# On the band gaps of crystals of four elements

The table below lists the band gaps of 12 crystals of four elements, which I calculated with PBEsol+D3(BJ) in VASP. The crystal structures had been relaxed beforehand with a different method, PBEsol. One column differs from the others: the mean atomic mass is given by the formula, not by the calculations.

```
crystal,band gap (eV),mean atomic mass (u)
Na2In2GeS6 (Cc),2.270,49.15
MgGa2GeN4 (I-4),1.955,36.55
MgCdSeS (Pmm2),1.586,61.94
Cs2SnPbBr6 (P4/m),0.958,107.12
AgBi2S3Cl (P2_1/m),0.554,93.92
CsKGe2Cl6 (P4/mmm),0.490,53.00
Al3Ga4InSb8 (Pm),0.180,90.55
AlGa2In3Sb6 (P3m1),0.000,103.45
AlGa2Sb2As (P3m1),0.000,80.81
Ga2BSb2As (P3m1),0.000,78.12
AlGa3AsN3 (P3m1),0.000,44.14
AlGaAsN (P3m1),0.000,46.41
```

Among the 3 crystals that contain germanium, the band gap averages 1.572 eV. Among the others it averages 0.364 eV. Knowing the band gap of a crystal in this table tells us little about its mean atomic mass.